The table below lists the minimum optical phonon frequency and maximum zone-centre phonon frequency without LO shift of 9 crystals of space group Pmn2_1 that contain oxygen. I calculated all values with PBEsol in VASP 6.6.1.

| crystal | min. optical phonon at Γ (cm⁻¹) | max. phonon at Γ, no LO shift (cm⁻¹) |
|---|---|---|
| GaHO2 | 150.70 | 2075.49 |
| CdSO4 | 62.97 | 1090.27 |
| HfGeO4 | 92.19 | 806.63 |
| HfWO5 | -44.27 | 971.69 |
| Li3TaO4 | 86.78 | 833.59 |
| TaSbO4 | 33.64 | 762.63 |
| HfMoO5 | -101.33 | 946.40 |
| Li3VO4 | 141.45 | 843.63 |
| CdSeO4 | 64.68 | 857.85 |

Of all entries, GaHO2 has the highest minimum optical phonon frequency, at 150.70 cm⁻¹, and HfMoO5 the lowest, at -101.33 cm⁻¹. The minimum optical phonon frequency and maximum zone-centre phonon frequency without LO shift columns show no clear relation to each other. The 3 crystals that contain hafnium have a mean minimum optical phonon frequency of -17.80 cm⁻¹. For the others the mean is 90.04 cm⁻¹.

Imaginary phonon frequencies appear in the table as negative values. Whenever one turns up, we can conclude that the structure is not stable in this form.